# Data set of outward shift of the neighbours, maximum shift of a host atom and density of states near the Fermi level for point defects in crystals that contain zirconium

This data set lists the outward shift of the neighbours, maximum shift of a host atom and density of states near the Fermi level of 10 point defects in crystals that contain zirconium, all calculated with r2SCAN in VASP 6.6.1.

```
crystal    crystal structure                                                     defect  mean outward shift of neighbours (Å)  max. shift of a host atom (Å)  DOS within 0.4 eV of the Fermi level (states/eV per atom)
Zr2HfAlC4               Pmmm  C vacancy (next to 2 Al, 2 Hf and 2 Zr), cell of 31 atoms                                  0.17                          0.242                                                      0.209
Zr2TaC              P6_3/mmc                               Zr vacancy, cell of 31 atoms                                  0.12                          0.180                                                      0.681
Zr2AlC              P6_3/mmc                               Zr vacancy, cell of 31 atoms                                  0.15                          0.202                                                      0.477
ZrFe2            cubic Laves                        Zr-on-Fe antisite, cell of 24 atoms                                  0.07                          0.089                                                      0.631
ZrTiNbN3                Imm2                               Nb vacancy, cell of 29 atoms                                  0.09                          0.159                                                      0.337
ZrNbC2                  R-3m                               Zr vacancy, cell of 27 atoms                                  0.06                          0.093                                                      0.231
ZrHf4N5                 I4/m        N vacancy (next to 4 Hf and 2 Zr), cell of 29 atoms                                  0.00                          0.040                                                      0.314
ZrP                rock salt                               Zr vacancy, cell of 31 atoms                                 -0.05                          0.051                                                      0.432
ZrMo2            cubic Laves                               Zr vacancy, cell of 23 atoms                                 -0.01                          0.018                                                      0.787
ZrTa5C6                P-3m1                 Ta vacancy (site 1 of 3), cell of 35 atoms                                  0.08                          0.098                                                      0.258
```

The outward shift of the neighbours ranges from -0.05 Å for the Zr vacancy in ZrP to 0.17 Å for the C vacancy in Zr2HfAlC4. Crystals with a larger outward shift of the neighbours mostly have a larger maximum shift of a host atom as well, though not in every case. The Zr-on-Fe antisite in ZrFe2 and the Zr vacancy in ZrNbC2 go against this tendency. The outward shift of the neighbours of the Zr-on-Fe antisite in ZrFe2 (0.07 Å) is larger than that of the Zr vacancy in ZrNbC2 (0.06 Å), yet its maximum shift of a host atom (0.089 Å) is smaller than the maximum shift of a host atom of the Zr vacancy in ZrNbC2 (0.093 Å).